### Table of ionisation energy and minimum direct gap for films with (10-10) faces

We calculated the ionisation energy and minimum direct gap of 11 films with (10-10) faces. The method was PBEsol, and the program was ABINIT.

| crystal | crystal structure | film | ionisation energy (eV) | minimum direct gap (eV) |
|---|---|---|---|---|
| LiAgF2(10-10) | R-3m | 5.1 Å | 5.740 | 2.258 |
| BP(10-10) | wurtzite | 5.5 Å | 5.429 | 1.600 |
| ScAl5SeC3S2(10-10) | – | 10 Å, Sc at the surface | 3.456 | 1.539 |
| Al6SeC3S2(10-10) | – | 10 Å, Al at the surface | 4.858 | 1.538 |
| Al5GaSeC3S2(10-10) | – | 10 Å, Ga at the surface | 5.053 | 1.441 |
| GaP(10-10) | wurtzite | 10.0 Å | 5.233 | 1.410 |
| Li3N(10-10) | P6/mmm | 12.5 Å | 2.811 | 1.135 |
| Li3P(10-10) | P6_3/mmc | 3.6 Å | 3.093 | 0.884 |
| TiSiC2(10-10) | P6_3mc | 14.0 Å | 4.897 | 0.531 |
| Si(10-10) | P6_3/mmc | 16.6 Å, H-capped | 4.426 | 0.499 |
| LiAuF6(10-10) | R-3 | 4.3 Å | 7.894 | 0.354 |

For these crystals, the ionisation energy and the minimum direct gap do not seem to be related. Of all crystals here, LiAgF2(10-10) has the largest minimum direct gap. Its value is 2.258 eV. The smallest minimum direct gap belongs to LiAuF6(10-10), with 0.354 eV. Al6SeC3S2(10-10) and TiSiC2(10-10) are close in ionisation energy, with 4.858 eV and 4.897 eV. In minimum direct gap they are far apart, at 1.538 eV and 0.531 eV.